**Calculated formation energy and density of states near the Fermi level for crystals that contain antimony**

We start from a table of 9 crystals that contain antimony. The columns give the formation energy and density of states near the Fermi level, which were obtained from r2SCAN calculations run in the unnamed code.

| crystal | structure | formation energy (eV/atom) | DOS within 0.2 eV of the Fermi level (states/eV per atom) |
|---|---|---|---|
| V3Sb2 | R-3m | −0.21 | 0.80 |
| InNi4Sn2Sb | I4/mmm | 0.16 | 0.64 |
| Zr6ZnSb2 | P-62m | −0.63 | 0.54 |
| NaPt4Sb2 | R-3m | −0.33 | 0.50 |
| InCu4Sn2Sb | I4/mmm | 0.25 | 0.43 |
| InAgAu2Sb | P3m1 | −0.05 | 0.37 |
| AlIn2SbP2 | I4mm | −0.07 | 0.33 |
| In2Au2SnSb | R3m | −0.14 | 0.31 |
| NaAg4Sb2 | R-3m | −0.12 | 0.28 |

Reading down the formation energy column, InCu4Sn2Sb has the highest value at 0.25 eV/atom, and Zr6ZnSb2 has the lowest at −0.63 eV/atom. Plotting density of states near the Fermi level against formation energy for this table would show a scatter without a clear trend. The mean formation energy is 0.03 eV/atom for the 5 crystals that contain indium and −0.32 eV/atom for those that do not.